For 9 crystals of four elements, the volume per atom and density were calculated in SIESTA at the LDA level and are listed below. The column for mean atomic mass follows from each formula and is not an output of the calculations. Not all of these crystals are known to be makeable. Calculations of this kind do not settle the question, and some exist only on paper.

```
crystal             volume per atom (Å³)  mean atomic mass (u)  density (g/cm³)
K2ZnPbAs2 (P-6m2)                  29.10                  83.4            4.761
BaSrZr2O6 (P4/mmm)                 14.09                  50.3            5.933
AlGa3In4N8 (Pm)                    12.98                  50.5            6.457
CdHgSeS (R3m)                      26.41                 106.0            6.665
PbBiSbTe4 (I-4m2)                  34.33                 149.8            7.244
Zr2Ti2CuAg (P4mm)                  17.08                  74.9            7.285
Bi2Sb2Te5Se (Cm)                   31.40                 137.8            7.289
Al4Co2PtRu (Cmmm)                  12.18                  65.2            8.895
Ni2Pt6Si3Ge (Pm)                   13.91                 120.4           14.374
```

By and large, volume per atom increases along with mean atomic mass across these crystals. One exception: Al4Co2PtRu has the higher mean atomic mass (65.2 u against 50.3 u for BaSrZr2O6), yet its volume per atom (12.18 Å³) is smaller than that of BaSrZr2O6 (14.09 Å³). The largest volume per atom in the table belongs to PbBiSbTe4 (34.33 Å³), the smallest to Al4Co2PtRu (12.18 Å³).